### Band gap, maximum zone-centre phonon frequency without LO shift, minimum optical phonon frequency and density for a set of crystals of three elements

Calculations with PBEsol in GPAW give the band gap, maximum zone-centre phonon frequency without LO shift, minimum optical phonon frequency and density for each of the 9 crystals of three elements in the table.

| crystal | structure | band gap (eV) | max. phonon at Γ, no LO shift (cm⁻¹) | min. optical phonon at Γ (cm⁻¹) | density (g/cm³) |
|---|---|---|---|---|---|
| KTlCl2 | P-3m1 | 3.50 | 157.59 | 41.6 | 4.22 |
| Ba2PI | R-3m | 1.12 | 207.10 | 57.5 | 4.60 |
| VFeBi | half-Heusler | 0.34 | 255.94 | 193.9 | 10.40 |
| In3AsP2 | I-4m2 | 0.25 | 317.50 | 53.2 | 5.09 |
| Sr3BiN | Pm-3m | 0.23 | 234.36 | 70.9 | 5.80 |
| Ca2AuAs | Heusler | 0.16 | 194.70 | 65.0 | 6.38 |
| Co2ReSi | Heusler | 0.00 | 266.23 | -98.6 | 11.73 |
| ZnMoO3 | R-3 | 0.00 | 681.74 | -290.4 | 6.61 |
| Pb2TeSe | P4/mmm | 0.00 | 87.36 | -32.4 | 8.34 |

As a tendency, a higher density goes with a smaller band gap. A few crystals may depart from it. Not every pair follows the tendency. VFeBi has the higher density (10.40 g/cm³, compared with 6.38 g/cm³ for Ca2AuAs), yet its band gap is larger (0.34 eV, compared with 0.16 eV). Any negative frequency in this table is an imaginary frequency. It indicates that this form of the structure is not stable.